## Crystals of two elements: volume per atom and shortest interatomic distance

Below are the volume per atom and shortest interatomic distance of 11 crystals of two elements. The values come from PBEsol calculations done in the unnamed code, not from measurement.

| crystal | structure | volume per atom (Å³) | shortest distance (Å) |
|---|---|---|---|
| KI | NiAs type | 43.1 | 3.51 |
| RbBr | rock salt | 40.1 | 3.42 |
| Mg2Sn | cubic Laves | 23.3 | 2.91 |
| CdTe | wurtzite | 34.2 | 2.81 |
| Sn4Pt | Ccce | 23.5 | 2.79 |
| ZrP | P6_3/mmc | 18.1 | 2.56 |
| TaSi2 | P6_222 | 14.3 | 2.55 |
| Ti5Si3 | P6_3/mcm | 15.0 | 2.53 |
| NbP | I4_1md | 15.9 | 2.52 |
| TiN | rock salt | 9.3 | 2.10 |
| LiF | rock salt | 8.1 | 2.00 |

The shortest interatomic distance and the volume per atom broadly follow each other in this table: where one is larger, the other is mostly larger. Compare TaSi2 and NbP: TaSi2 has a larger shortest interatomic distance, 2.55 Å against 2.52 Å, and still its volume per atom of 14.3 Å³ is smaller than the 15.9 Å³ of NbP.